## Crystals of space group P6/mmm: densities

Calculated with PBEsol in VASP, the densities of 17 crystals of space group P6/mmm are collected in the table below. The column for mean atomic mass is derived from the formula alone.

\begin{tabular}{lrr}
\hline
crystal & mean atomic mass (u) & density (g/cm³) \\
\hline
Bi & 208.98 & 11.5 \\
Au & 196.97 & 18.8 \\
ZrTl2 & 166.66 & 11.8 \\
BaSn5 & 121.81 & 6.9 \\
ZnCd2Te3 & 112.17 & 6.0 \\
Ag & 107.87 & 10.5 \\
YbGe2 & 106.10 & 8.5 \\
SnSe2 & 92.22 & 6.7 \\
CoSn & 88.82 & 9.0 \\
LaNi2Cu3 & 74.49 & 8.6 \\
HfO2 & 70.16 & 12.1 \\
Fe2Ge & 61.44 & 8.3 \\
Cr & 52.00 & 7.6 \\
Sc & 44.96 & 3.2 \\
S & 32.06 & 2.4 \\
Mg & 24.30 & 1.8 \\
Li & 6.94 & 0.6 \\
\hline
\end{tabular}

Density ranges from 0.6 g/cm³ for Li to 18.8 g/cm³ for Au. Mean atomic mass and density tend to rise together here: a higher density mostly comes with a higher mean atomic mass. HfO2 and BaSn5 go against this tendency. The density of HfO2 is higher (12.1 g/cm³ against 6.9 g/cm³), but its mean atomic mass is lower (70.16 u against 121.81 u). Density is the mean atomic mass divided by the volume per atom. For BaSn5, a volume per atom of 29.14 Å³ against 9.62 Å³ for HfO2 more than offsets its heavier atoms, which is why BaSn5 is the less dense crystal.